The table below lists the minimum direct gaps of 15 crystals that contain aluminium, calculated with G0W0@LDA in ABINIT 10.8.3. Before these calculations, all structures were relaxed using PBEsol. Unlike the other columns, the mean atomic mass was not calculated. It is fixed by the formula of each crystal.

| crystal | structure | minimum direct gap (eV) | mean atomic mass (u) |
|---|---|---|---|
| Al2InSb3 | P3m1 | 1.1 | 89 |
| AlInAs2 | P-4m2 | 1.1 | 73 |
| Al2InAs3 | P3m1 | 1.2 | 66 |
| AlGa2As3 | P3m1 | 1.2 | 65 |
| Al2SbAs | P3m1 | 0.7 | 63 |
| GaAlAs2 | P3m1 | 1.3 | 62 |
| Al2InAsP2 | P3m1 | 1.4 | 51 |
| SrAlGeH | P3m1 | 1.6 | 47 |
| TaAlO4 | P-4m2 | 4.9 | 45 |
| Al3As2P | P3m1 | 2.6 | 44 |
| Al2InP3 | P3m1 | 2.5 | 44 |
| Al2AsP | P3m1 | 2.4 | 40 |
| Al2AsP | P-4m2 | 2.1 | 40 |
| Sc2AlN3 | P-3m1 | 3.0 | 26 |
| AlN | P6_3/mmc | 5.0 | 20 |

At the top of the range for minimum direct gap is AlN, with 5.0 eV. At the bottom is Al2SbAs, with 0.7 eV. Crystals with a larger minimum direct gap tend to have a lower mean atomic mass, although the trend is not perfect. The trend does not hold everywhere. Compare TaAlO4 and Al2AsP (P3m1), with a minimum direct gap of 4.9 eV and 2.4 eV respectively. Although TaAlO4 has the larger minimum direct gap, its mean atomic mass of 45 u is higher than the 40 u found for Al2AsP (P3m1). The minimum direct gap decreases steadily along the series Al2InP3 2.5 eV, Al2InAs3 1.2 eV, Al2InSb3 1.1 eV, in which a single element is replaced by the next one down its group.